### Band gaps across crystals of space group Fd-3m, computed values

For 8 crystals of space group Fd-3m we computed the band gaps with PBE in CP2K, and the results are collected in the table. The mean atomic mass in the table is not a result of the calculations but follows directly from the formula.

| crystal | band gap (eV) | mean atomic mass (u) |
|---|---|---|
| TaNbC2 | 0.0 | 74 |
| Y2Ti2O7 | 2.8 | 35 |
| Y2Hf2O7 | 3.4 | 59 |
| CsAlS2 | 1.6 | 56 |
| In3Te4 | 0.0 | 122 |
| LiCd | 0.0 | 60 |
| CoRh | 0.0 | 81 |
| Y2Zr2O7 | 2.9 | 43 |

Moving one element down its group gives the series Y2Ti2O7 2.8 eV, Y2Zr2O7 2.9 eV, Y2Hf2O7 3.4 eV, and the band gap increases at every step. Most crystals with a higher mean atomic mass show a smaller band gap, but this holds as a tendency rather than a rule. An example that breaks the trend is Y2Hf2O7, which has a higher mean atomic mass than Y2Ti2O7 (59 u and 35 u) but a band gap that is larger (3.4 eV and 2.8 eV). A similar mean atomic mass does not mean a similar band gap. Y2Hf2O7 and LiCd have 59 u and 60 u for the mean atomic mass, but 3.4 eV and 0.0 eV for the band gap. For the 3 crystals that contain oxygen, the band gap averages 3.0 eV, compared with 0.3 eV for all the others.

As a rule, PBE underestimates band gaps compared with measurement.